## Calculated defect formation energy and outward shift of the neighbours of point defects in crystals that contain oxygen

The table below lists the defect formation energy and outward shift of the neighbours of 11 point defects in crystals that contain oxygen, calculated with PBE in VASP 6.6.1.

| crystal | crystal structure | defect | defect formation energy (eV) | mean outward shift of neighbours (Å) |
|---|---|---|---|---|
| RbKSn2O3 | R-3m | Sn vacancy, cell of 27 atoms | 3.93 | 0.3 |
| HfGe2SnO8 | C222 | Ge vacancy, cell of 35 atoms | 10.29 | 0.2 |
| MgSiO3 | R32 | Mg-on-Si antisite, cell of 40 atoms | 4.10 | 0.2 |
| Ba2YTi3O8 | P4/mmm | Ti vacancy (5-fold site), cell of 27 atoms | 1.89 | 0.2 |
| HfWO5 | Pmma | W vacancy, cell of 27 atoms | 16.22 | 0.1 |
| ScGa3O6 | P-3m1 | O vacancy (next to 4 Ga), cell of 29 atoms | 4.32 | 0.0 |
| Mg4MnO5 | R-3m | O vacancy (site 2 of 3), cell of 39 atoms | 5.23 | 0.0 |
| AlGaO3 | Cm | O vacancy (site 2 of 6), cell of 29 atoms | 6.27 | 0.0 |
| ZnAl2O4 | spinel | O vacancy, cell of 27 atoms | 5.64 | -0.1 |
| Zr3TiO8 | I-42m | O vacancy (4-fold site), cell of 23 atoms | 5.52 | -0.1 |
| CdO | zinc blende | O vacancy, cell of 31 atoms | 2.36 | -0.2 |

The highest defect formation energy in the table belongs to the W vacancy in HfWO5 (16.22 eV), and the lowest to the Ti vacancy in Ba2YTi3O8 (1.89 eV). The outward shift of the neighbours and the defect formation energy vary largely independently of each other in these data. All defects considered are neutral. Their energies are given for atoms exchanged with the pure elements.